For 7 elemental crystals, the elastic constant C33, transverse speed of sound, estimated Vickers hardness and elastic constant C44 were calculated with Tersoff, using LAMMPS, and are listed below.

\begin{tabular}{lrrrrr}
\hline
crystal & structure & C33 (GPa) & transverse speed of sound (km/s) & estimated Vickers hardness (GPa) & C44 (GPa) \\
\hline
C & P6\_3/mmc & 1281.7 & 12.8 & 86.72 & 538 \\
C & R-3 & 1720.4 & 9.8 & 52.15 & 250 \\
Si & I4/mmm & 192.3 & 4.2 & 5.90 & 43 \\
Si & R-3 & 175.3 & 4.0 & 6.05 & 30 \\
Ge & P6\_3/mmc & 164.9 & 3.3 & 8.77 & 54 \\
Ge & I4/mmm & 185.4 & 2.9 & 6.36 & 52 \\
Ge & P4\_32\_12 & 31.5 & 2.0 & 3.33 & 23 \\
\hline
\end{tabular}

In the table, the transverse speed of sound of C (P6_3/mmc) (12.8 km/s) is the highest, and that of Ge (P4_32_12) (2.0 km/s) the lowest. Ordering the crystals by elastic constant C33 shows that the transverse speed of sound is generally higher where the elastic constant C33 is higher. C (R-3) and C (P6_3/mmc) depart from this tendency. The elastic constant C33 of C (R-3) is higher (1720.4 GPa against 1281.7 GPa), but its transverse speed of sound is lower (9.8 km/s against 12.8 km/s). The 3 crystals that contain germanium have a mean transverse speed of sound of 2.7 km/s, the others a mean of 7.7 km/s.